For 6 crystals that contain boron, the table gives the band gap and effective hole mass as calculated with optB88-vdW. The calculations were run in SIESTA. Before these calculations, the structures had been relaxed with a different method, rev-vdW-DF2. The mean atomic mass in the table is not a result of the calculations. It follows directly from the chemical formula.

| crystal | mean atomic mass (u) | band gap (eV) | hole mass (mₑ) |
|---|---|---|---|
| Ga2InBN4 (P3m1) | 40.14 | 0.97 | 0.6 |
| YGa2BN4 (P3m1) | 36.90 | 1.33 | 1.6 |
| ScGa2BN4 (P3m1) | 31.41 | 2.00 | 0.7 |
| AlGa2BN4 (P3m1) | 29.16 | 2.65 | 0.9 |
| Al2GaBN4 (Pmm2) | 23.82 | 2.03 | 2.2 |
| AlBN2 (Amm2) | 16.45 | 3.29 | 1.2 |

In this table, a higher mean atomic mass mostly goes along with a smaller band gap. One exception is AlGa2BN4 compared with Al2GaBN4: its mean atomic mass is higher, 29.16 u against 23.82 u, but its band gap of 2.65 eV is larger than the 2.03 eV of Al2GaBN4.

These results do not tell whether every crystal listed can actually be made. Some are known only from calculations.